Table of bulk modulus, density and minimum optical phonon frequency for crystals of three elements

The table lists the bulk modulus, density and minimum optical phonon frequency of 12 crystals of three elements, calculated with SevenNet-0 in SevenNet.

| crystal | structure | bulk modulus (GPa) | density (g/cm³) | min. optical phonon at Γ (cm⁻¹) |
|---|---|---|---|---|
| HfGeN2 | P4/mmm | 230 | 9.8 | -380 |
| Gd2TiN3 | Immm | 161 | 8.4 | -277 |
| MnCo2Pt5 | Cmmm | 212 | 16.5 | 38 |
| Cd3Cu4O7 | Imm2 | 89 | 6.8 | 42 |
| WMo2N3 | P6_3/mmc | 368 | 11.3 | 53 |
| Ti3Al3C5 | P6_3/mmc | 199 | 4.0 | 56 |
| Nb2AsP | Imm2 | 157 | 7.1 | 73 |
| Ni2SiGe | P2_1 | 158 | 7.5 | 86 |
| YHF2 | P4/mmm | 76 | 2.5 | 92 |
| YAlO3 | Imma | 182 | 5.2 | 106 |
| Zr3Ti2N5 | C2/m | 285 | 6.4 | 149 |
| Al3InO6 | R3 | 194 | 5.0 | 165 |

Where the minimum optical phonon frequency is higher, the density is usually lower, although the relation is not strict. The tendency does not hold for Zr3Ti2N5 and Ti3Al3C5. Although Zr3Ti2N5 has a higher minimum optical phonon frequency (149 cm⁻¹, against 56 cm⁻¹ for Ti3Al3C5), its density of 6.4 g/cm³ is higher than the 4.0 g/cm³ of Ti3Al3C5. The same departure is seen for MnCo2Pt5 relative to HfGeN2, where MnCo2Pt5 has the higher minimum optical phonon frequency (38 cm⁻¹ against -380 cm⁻¹) and yet a density that is higher (16.5 g/cm³ versus 9.8 g/cm³). Among the 4 crystals that contain nitrogen, the minimum optical phonon frequency averages -114 cm⁻¹. Among the remaining crystals it averages 82 cm⁻¹.

A negative value in this table denotes an imaginary frequency, which indicates that the structure is not stable in this form.